**Crystals of space group Im-3m, calculated formation energy and shear modulus**

This page collects calculated formation energy and shear modulus for 8 crystals of space group Im-3m. The calculations were carried out in MACE at the MACE-MPA-0 level.

| crystal | formation energy (eV/atom) | shear modulus (GPa) |
|---|---|---|
| Ca12SiSn3O4 | -1.65 | 44 |
| Ca12Si3SnO4 | -1.57 | 38 |
| Cs4SnPb3Br12 | -1.44 | 8 |
| TiAl3Ru4 | -0.71 | 114 |
| Al4Ni3Cu | -0.55 | 64 |
| Ti3NbAl12 | -0.36 | 61 |
| TaW7 | -0.05 | 143 |
| Mn3FeRu12 | 0.11 | 151 |

For Mn3FeRu12, a formation energy of 0.11 eV/atom is calculated, which is the highest in the table. The lowest formation energy is that of Ca12SiSn3O4, -1.65 eV/atom. In general, the shear modulus is higher where the formation energy is higher. An exception is found for Cs4SnPb3Br12 and Ca12SiSn3O4: the formation energy of Cs4SnPb3Br12 is higher (-1.44 eV/atom against -1.65 eV/atom), yet its shear modulus is lower (8 GPa against 44 GPa). Averaged over the 3 crystals that contain tin, the formation energy is -1.55 eV/atom. For the remaining crystals, the average is -0.31 eV/atom. Whether every one of these crystals can actually be made is not shown by such calculations, and some are known only on paper.